Calculated c-axis product of resistivity and mean free path and shear modulus of crystals of space group P-3m1

The following data cover 9 crystals of space group P-3m1. Their c-axis product of resistivity and mean free path and shear modulus were calculated with PBEsol, using VASP.

| crystal | c-axis product of resistivity and mean free path (×10⁻¹⁶ Ω m²) | shear modulus (GPa) |
|---|---|---|
| Hf2TiC3 | 23.2 | 186.31 |
| HfTi2C3 | 21.4 | 184.20 |
| ZrNbC2 | 11.4 | 138.98 |
| Al3CoIr2 | 19.4 | 104.76 |
| ZrAl2Ru3 | 12.1 | 95.95 |
| Zr2PC | 15.7 | 69.39 |
| NiPd | 6.7 | 59.66 |
| Sc2Al3Ni | 11.3 | 36.10 |
| Pd3Si2 | 8.6 | 33.76 |

The values of c-axis product of resistivity and mean free path span the interval between NiPd, with 6.7 ×10⁻¹⁶ Ω m², and Hf2TiC3, with 23.2 ×10⁻¹⁶ Ω m². The c-axis products of resistivity and mean free path and shear moduli broadly rise together: crystals with a larger c-axis product of resistivity and mean free path mostly show a higher shear modulus. Zr2PC is an exception: its c-axis product of resistivity and mean free path is larger than that of ZrNbC2 (15.7 ×10⁻¹⁶ Ω m² against 11.4 ×10⁻¹⁶ Ω m²), yet its shear modulus is lower (69.39 GPa against 138.98 GPa). Taking the 4 crystals that contain carbon separately gives a mean c-axis product of resistivity and mean free path of 17.9 ×10⁻¹⁶ Ω m², while the remaining crystals average 11.6 ×10⁻¹⁶ Ω m².